### Calculated density of states near the Fermi level and Fermi velocity for crystals of space group P-6m2

We calculated the density of states near the Fermi level and Fermi velocity of 11 crystals of space group P-6m2 with LDA. The calculations were run in Quantum ESPRESSO 7.5, and the results are collected in the table below. Before these calculations, the structures had been relaxed with another method, PBE. The mean atomic mass is given from the formula of each crystal. No calculation of the structure enters it.

\begin{tabular}{lrrr}
\hline
crystal & mean atomic mass (u) & DOS within 0.2 eV of the Fermi level (states/eV per atom) & mean Fermi velocity (×10⁵ m/s) \\
\hline
LaAgAu & 147.92 & 0.802 & 4.472 \\
NiCuPt2 & 128.10 & 1.390 & 2.666 \\
LaZnAg & 104.05 & 0.756 & 3.996 \\
LaCuAg & 103.44 & 0.707 & 4.883 \\
LaNiAg & 101.82 & 0.694 & 3.548 \\
HfWN2 & 97.59 & 0.410 & 6.075 \\
TaNbN2 & 75.47 & 0.199 & 4.308 \\
HfNbN2 & 74.85 & 0.497 & 5.409 \\
Ni2CuRu & 70.50 & 1.115 & 3.113 \\
Co2NiCu & 60.03 & 0.962 & 3.085 \\
NbMoN2 & 54.22 & 0.465 & 3.800 \\
\hline
\end{tabular}

The highest density of states near the Fermi level in the table belongs to NiCuPt2 (1.390 states/eV per atom). The lowest density of states near the Fermi level belongs to TaNbN2 (0.199 states/eV per atom). The Fermi velocity and the density of states near the Fermi level tend to run in opposite directions here. Where the Fermi velocity is higher, the density of states near the Fermi level is mostly lower. Compare LaAgAu with LaNiAg: the Fermi velocity of LaAgAu is higher (4.472 ×10⁵ m/s against 3.548 ×10⁵ m/s), while its density of states near the Fermi level is higher (0.802 states/eV per atom against 0.694 states/eV per atom). This runs against the tendency. The same departure from the tendency also appears for LaCuAg and NbMoN2: the Fermi velocity of LaCuAg is higher (4.883 ×10⁵ m/s versus 3.800 ×10⁵ m/s), but its density of states near the Fermi level is higher, at 0.707 states/eV per atom compared with 0.465 states/eV per atom.